The table below lists the calculated defect formation energy and density of states near the Fermi level of 12 point defects in crystals that contain molybdenum. All values were obtained with PBEsol in GPAW.

```
crystal   crystal structure                                                                      defect  defect formation energy (eV)  DOS within 0.4 eV of the Fermi level (states/eV per atom)
TaMoC2                P-6m2                                                Ta vacancy, cell of 35 atoms                         5.026                                                      0.460
AlGaMo6                Pm-3                                                Ga vacancy, cell of 31 atoms                         3.751                                                      0.474
Nb2W3Mo2                R3m                    W vacancy (next to 4 Mo, 4 Nb and 6 W), cell of 27 atoms                         3.701                                                      0.602
NbMo                   Cmmm       Mo vacancy, −1.5% biaxial strain in the (100) plane, cell of 31 atoms                         3.531                                                      0.765
RuMo3Si8               Cmmm                                  Mo vacancy (site 1 of 2), cell of 23 atoms                         2.215                                                      0.369
Al2Mo3C              P4_132                                                Mo vacancy, cell of 23 atoms                         2.032                                                      0.555
Ti2Mo2C3                R3m                                   C vacancy (site 2 of 3), cell of 27 atoms                         1.481                                                      0.568
TaWMo2P4               Amm2                            W-on-Mo antisite (site 1 of 2), cell of 24 atoms                         0.442                                                      0.441
TaNbMo2              I4/mmm  Mo-on-Ta antisite, −3% biaxial strain in the (001) plane, cell of 32 atoms                         0.100                                                      0.612
MgAlMo4                C2/m                                         Mo-on-Mg antisite, cell of 36 atoms                        -0.678                                                      0.765
TaMoN2                P-3m1                                         Ta-on-Mo antisite, cell of 36 atoms                        -1.217                                                      0.360
ZrMoN2                P-6m2                                         Zr-on-Mo antisite, cell of 36 atoms                        -2.797                                                      0.251
```

Separating out the 3 crystals that contain niobium gives an average density of states near the Fermi level of 0.660 states/eV per atom for this group and 0.471 states/eV per atom for all others. No consistent connection between defect formation energy and density of states near the Fermi level can be read from these values.

Only neutral defects are treated, and the energies assume that atoms are exchanged with the pure elements.